# A table of mean nearest-neighbour distance, band gap and energy above the bulk for sheets that contain lead

What the table holds is the mean nearest-neighbour distance, band gap and energy above the bulk of 7 sheets that contain lead, and every value comes from a PBE+D3(BJ) calculation run in GPAW.

| crystal | form | mean nearest-neighbour distance (Å) | band gap (eV) | energy above the bulk (J/m²) |
|---|---|---|---|---|
| SiPbCS | 2 layers | 2.0341 | 0.38 | 0.2 |
| SnPb3O4 | single layer | 2.2001 | 2.32 | 0.4 |
| TiPbCl6 | 2 layers | 2.4202 | 1.96 | 0.2 |
| SiPbAs2 | 2 layers | 2.4618 | 0.00 | 0.3 |
| TaPbPCl | 2 layers | 2.5402 | 0.00 | 0.4 |
| TiPbI3Cl3 | 2 layers | 2.5955 | 1.09 | 0.2 |
| HgPbTeSe | single layer | 2.8066 | 0.43 | 0.3 |

Knowing the mean nearest-neighbour distance of one of these crystals wouldn't let us guess its band gap with any confidence.